Films with (010) faces and their calculated surface energy, band gap, ionisation energy and electron affinity

This entry collects the surface energy, band gap, ionisation energy and electron affinity of 12 films with (010) faces. The values are results of PBEsol calculations performed with VASP.

```
crystal           crystal structure    film  surface energy (J/m²)  band gap (eV)  ionisation energy (eV)  electron affinity (eV)
ZrHfS4(010)                  P2_1/m   5.6 Å                  1.087            0.7                   5.023                    4.31
Cu2BrCl(010)                 Pmc2_1  19.8 Å                 -0.086            0.8                   5.063                    4.26
Mg2SiO4(010)                   Pbam   4.4 Å                  1.868            2.8                   5.171                    2.36
AlGa2AsP2(010)                   Cm   5.9 Å                  0.906            0.3                   5.369                    5.09
In4Te3O3(010)                    Cm   8.3 Å                  0.352            0.8                   5.491                    4.70
BeCd4Te3Se2(010)                 Cm   8.6 Å                  0.285            1.6                   5.514                    3.92
TeO2(010)                P2_12_12_1   7.4 Å                  0.358            3.1                   5.739                    2.65
Al3GaP4(010)                     Cm   7.7 Å                  0.860            1.8                   5.796                    4.00
HfSnS3(010)                    Pnma   5.5 Å                  0.662            1.6                   5.796                    4.24
RbInBr4(010)                 P2_1/c   7.2 Å                  0.029            2.6                   6.480                    3.86
V2CdO6(010)                    C2/m   5.3 Å                  0.666            2.1                   7.006                    4.90
SrCl2(010)                     Pnnm  10.0 Å                  0.265            5.1                   7.516                    2.46
```

Crystals with a larger electron affinity tend, on the whole, to have a smaller band gap. An exception is found in V2CdO6(010) and Cu2BrCl(010). The electron affinity of V2CdO6(010) is larger (4.90 eV against 4.26 eV), but its band gap, at 2.1 eV, is larger than that of Cu2BrCl(010), at 0.8 eV. The electron affinity ranges from 2.36 eV for Mg2SiO4(010) to 5.09 eV for AlGa2AsP2(010).